Below are the distance to the site's neighbours and maximum gap near the Fermi level for 12 lithium-doped crystals. I obtained every value from PBEsol calculations run in the unnamed code.

| crystal | crystal structure | defect | mean distance to neighbours (Å) | max. gap near the Fermi level (eV) |
|---|---|---|---|---|
| Mg2AsI | P3m1 | Li-doped, −0.75% biaxial strain in the (0001) plane, cell of 36 atoms | 2.4748 | 0.732 |
| MgZn5Te3S3 | Pm | Li-doped, cell of 24 atoms | 2.5322 | 0.712 |
| La2MgMnO6 | R-3 | Li-doped, cell of 40 atoms | 2.0169 | 1.459 |
| Ag2SeO4 | Fddd | Li-doped, cell of 28 atoms | 2.4180 | 0.412 |
| Ge3N4 | P6_3/m | Li-doped, cell of 42 atoms | 1.9015 | 1.677 |
| Mg2ZnO3 | P-3m1 | Li-doped, cell of 54 atoms | 2.1598 | 3.299 |
| Mg2Zn3CdO6 | Cm | Li-doped, cell of 36 atoms | 1.9733 | 1.240 |
| MgZnCdO3 | Cm | Li-doped, cell of 36 atoms | 1.9986 | 1.085 |
| ZnSiN2 | I-42d | Li-doped, cell of 32 atoms | 2.0550 | 3.242 |
| Pb3Se2S | Immm | Li-doped, cell of 30 atoms | 2.9428 | 0.313 |
| BeCdHgSe3 | P3m1 | Li-doped, cell of 24 atoms | 2.5731 | 0.306 |
| Sc2GeTe2Se2 | Imm2 | Li-doped, cell of 35 atoms | 2.8303 | 0.307 |

Broadly, a crystal with a larger maximum gap near the Fermi level has a smaller distance to the site's neighbours in these results. The trend does not hold for Li-doped Mg2ZnO3 and Li-doped Mg2Zn3CdO6. Although the maximum gap near the Fermi level of Li-doped Mg2ZnO3 is larger (3.299 eV compared with 1.240 eV), its distance to the site's neighbours of 2.1598 Å is larger than the 1.9733 Å of Li-doped Mg2Zn3CdO6. I also found Li-doped ZnSiN2 and Li-doped MgZnCdO3 to go against the trend. The maximum gap near the Fermi level of Li-doped ZnSiN2 is larger, at 3.242 eV compared with 1.085 eV for Li-doped MgZnCdO3, but its distance to the site's neighbours is larger, at 2.0550 Å against 1.9986 Å. The mean maximum gap near the Fermi level differs between the two groups, at 0.335 eV for the 4 crystals that contain selenium and 1.681 eV for all others.